### Properties of crystals with the rock-salt structure: density and lattice parameter a

This table contains density and lattice parameter a of 7 crystals with the rock-salt structure, computed at the PET-MAD-S 1.6+D3(BJ) level with UPET. Unlike the other columns, the mean atomic mass follows from the formula alone.

```
crystal  density (g/cm³)  a (Å)  mean atomic mass (u)
LiH                  0.9   3.94                  3.97
AlN                  4.2   4.02                 20.49
CaO                  3.4   4.78                 28.04
NaCl                 2.3   5.55                 29.22
CsCl                 3.3   6.94                 84.18
AgBr                 6.6   5.75                 93.89
BaSe                 5.0   6.60                108.15
```

CsCl shows the largest lattice parameter a of the table and LiH the smallest. Crystals with a larger lattice parameter a mostly have a higher mean atomic mass as well. One exception is given by CsCl and AgBr, with values of lattice parameter a of 6.94 Å and 5.75 Å and values of mean atomic mass of 84.18 u and 93.89 u. Here the crystal with the larger lattice parameter a, CsCl, has the lower mean atomic mass.